Computed values: ionisation energy, electron affinity and minimum direct gap of films that contain oxygen

The table lists the ionisation energy, electron affinity and minimum direct gap of 12 films that contain oxygen. All values were calculated with HSE06 in VASP. Relaxation of the structures was done first, with PBEsol.

| crystal | crystal structure | film | ionisation energy (eV) | electron affinity (eV) | minimum direct gap (eV) |
|---|---|---|---|---|---|
| La2O3(001) | P-3m1 | 18.1 Å | 6.41 | 1.062 | 5.546 |
| SrCeO3(11-20) | P3m1 | 5.7 Å | 5.09 | 1.413 | 3.699 |
| CdO(110) | rock salt | 6.7 Å | 5.73 | 5.076 | 0.649 |
| TaVO5(010) | P2_1/m | 3.7 Å | 7.92 | 4.644 | 3.304 |
| LiGaO2(001) | I4_1/amd | 6.4 Å | 6.77 | 3.780 | 3.553 |
| Al2O3(0001) | – | 9 Å, Al at the surface | 7.91 | 1.442 | 6.493 |
| SiGeN2O(001) | P2_1 | 14.4 Å | 7.42 | 3.173 | 4.503 |
| Si2N2O(010) | Cmc2_1 | 5.5 Å | 7.26 | 3.211 | 4.204 |
| KScO2(11-20) | R-3m | 6.4 Å | 4.94 | 1.052 | 3.891 |
| LiNbO3(11-20) | R3c | 10.3 Å | 8.00 | 3.511 | 4.491 |
| V2O5(010) | Pmmn | 11.5 Å | 7.63 | 5.047 | 3.058 |
| BaBiBrO2(100) | I4mm | 4.1 Å | 6.27 | 2.498 | 3.894 |

In most pairs of crystals, the one with the larger minimum direct gap has the smaller electron affinity. SiGeN2O(001) is an exception. Its minimum direct gap is larger than that of KScO2(11-20), 4.503 eV against 3.891 eV. Yet its electron affinity is larger, 3.173 eV against 1.052 eV. In minimum direct gap, Al2O3(0001) leads the table with 6.493 eV. CdO(110) comes last with 0.649 eV.